## Computed electron affinity, minimum direct gap and ionisation energy across films that contain phosphorus

The table lists the electron affinity, minimum direct gap and ionisation energy of 8 films that contain phosphorus, calculated with LDA in SIESTA. All calculations use structures previously relaxed with PBE.

| crystal | crystal structure | film | electron affinity (eV) | minimum direct gap (eV) | ionisation energy (eV) |
|---|---|---|---|---|---|
| K4BeAsP(11-20) | R3m | 5.7 Å | 0.7 | 1.0 | 1.700 |
| CaHfPN(11-20) | R3m | 7.0 Å | 3.0 | 1.0 | 3.806 |
| Li2Zn2AsP(11-20) | R3m | 6.2 Å | 3.6 | 1.1 | 4.401 |
| Ga3SbAsP(11-20) | P3m1 | 8.2 Å | 4.0 | 1.1 | 4.967 |
| Al2InP2N(11-20) | P3m1 | 5.6 Å | 4.6 | 0.6 | 5.207 |
| AlGaSbP(11-20) | R3m | 4.1 Å | 3.8 | 1.6 | 5.396 |
| AlGaInP3(11-20) | P3m1 | 6.0 Å | 5.0 | 0.6 | 5.590 |
| Li3PS4(100) | I-42m | 14.0 Å | 3.8 | 1.9 | 5.665 |

Crystals with a larger electron affinity mostly have a higher ionisation energy as well. Compare Al2InP2N(11-20) with Li3PS4(100): the electron affinity is 4.6 eV against 3.8 eV, while the ionisation energy is 5.207 eV against 5.665 eV, so Al2InP2N(11-20) has the lower ionisation energy despite the larger electron affinity. Of the crystals listed, 3 contain arsenic. Their mean ionisation energy is 3.689 eV, while that of the others is 5.133 eV.